**Volume per atom, effective electron mass, effective hole mass and formation energy of crystals that contain lanthanum**

Below are 6 crystals that contain lanthanum with their volume per atom, effective electron mass, effective hole mass and formation energy, calculated with PBEsol using Quantum ESPRESSO.

```
crystal,structure,volume per atom (Å³),electron mass (mₑ),hole mass (mₑ),formation energy (eV/atom)
LaAlP2,P3m1,27.0,0.18,0.465,-0.595
La2CuAgSe4,Pma2,23.4,0.35,0.760,-1.299
LaYAl2O6,P-3m1,12.5,0.40,1.692,-3.215
LaScO3,P3m1,13.6,1.01,1.968,-3.421
La2YSc3O9,P3m1,12.9,1.78,3.647,-3.430
LaScO3,R-3c,13.0,1.06,0.815,-3.606
```

The largest volume per atom belongs to LaAlP2 (27.0 Å³), the smallest volume per atom to LaYAl2O6 (12.5 Å³). On the whole, the volume per atom drops as the effective hole mass rises, though not in every case. LaScO3 (P3m1) and LaYAl2O6 are an exception. LaScO3 (P3m1) has a larger effective hole mass than LaYAl2O6 (1.968 mₑ and 1.692 mₑ), but a larger volume per atom (13.6 Å³ and 12.5 Å³). Averaged over the 3 crystals that contain scandium, the volume per atom is 13.2 Å³. For the others it is 21.0 Å³.